Calculated values of density, formation energy and mean nearest-neighbour distance for 16 crystals of space group Amm2 that contain nitrogen are collected in the table. All calculations used PBE and were run in GPAW.

```
crystal,density (g/cm³),formation energy (eV/atom),mean nearest-neighbour distance (Å)
Al2B2SbN3,3.43,-0.16,1.670
WMoN2,12.47,-0.22,2.169
TaNb4C4N,8.93,-0.42,2.255
TaW2CN2,15.40,-0.50,2.204
TaMo2CN2,10.89,-0.57,2.200
Al4AsPN2,3.22,-0.62,2.084
Ga3AlN4,5.14,-0.62,1.948
Al4AsN3,3.50,-0.75,1.991
Ta7WCN5,15.25,-0.75,2.172
Nb7WCN5,9.12,-0.83,2.160
AlB3N4,3.35,-0.90,1.608
Ti3VW2N6,9.29,-1.04,2.115
TaNbN2,11.49,-1.15,2.232
TaNb4N5,9.50,-1.16,2.226
Zr3TiN2,6.37,-1.25,2.190
Ti3Ta2VN6,8.98,-1.31,2.132
```

No crystal in the table exceeds TaNb4C4N in mean nearest-neighbour distance, at 2.255 Å, and none falls below AlB3N4, at 1.608 Å. Crystals with a larger mean nearest-neighbour distance tend to have a higher density as well. One departure from this trend concerns TaNb4C4N and WMoN2. Although the mean nearest-neighbour distance of TaNb4C4N is larger (2.255 Å versus 2.169 Å), its density is lower (8.93 g/cm³ versus 12.47 g/cm³). TaNb4N5 and Ta7WCN5 also break the trend: the mean nearest-neighbour distance of TaNb4N5 is larger, at 2.226 Å compared with 2.172 Å, yet its density is lower, at 9.50 g/cm³ compared with 15.25 g/cm³. Ta7WCN5 and Nb7WCN5 have nearly the same mean nearest-neighbour distance, 2.172 Å and 2.160 Å, but clearly different values of density, 15.25 g/cm³ and 9.12 g/cm³.